This table covers 10 crystals that contain rhenium. Their volume per atom, formation energy and density were calculated with r2SCAN using GPAW. Mean atomic masses in the table come directly from the formulas, not from the calculations.

```
crystal     structure  mean atomic mass (u)  volume per atom (Å³)  formation energy (eV/atom)  density (g/cm³)
ReW7            P-4m2                184.14                  16.0                       0.103           19.107
HfRe2        P6_3/mmc                183.64                  17.1                      −0.453           17.875
OsRe2B2        P4/mbm                116.85                  10.9                      −0.069           17.822
AgRe             Cmmm                147.04                  16.0                       0.717           15.305
GaAgRe2        P4/mmm                137.50                  15.0                       0.690           15.238
TiTaNb2Re4       P2/m                144.93                  15.9                      −0.262           15.150
NbRe             Cmmm                139.56                  16.1                      −0.199           14.373
TiNbRe2          C2/m                128.30                  15.6                      −0.293           13.655
TaReWP3            Cm                107.32                  14.7                      −0.542           12.117
YRe2SiC          Cmcm                100.28                  15.5                      −0.583           10.775
```

Of the crystals listed, HfRe2 has the largest volume per atom, 17.1 Å³, and OsRe2B2 the smallest, 10.9 Å³. A larger volume per atom goes, on the whole, with a higher mean atomic mass.

YRe2SiC runs against this tendency: its volume per atom of 15.5 Å³ is larger than that of OsRe2B2 (10.9 Å³), yet its mean atomic mass, 100.28 u, is lower than the 116.85 u of OsRe2B2. Close in volume per atom at 16.0 Å³ and 15.9 Å³, ReW7 and TiTaNb2Re4 stand well apart in mean atomic mass, at 184.14 u and 144.93 u.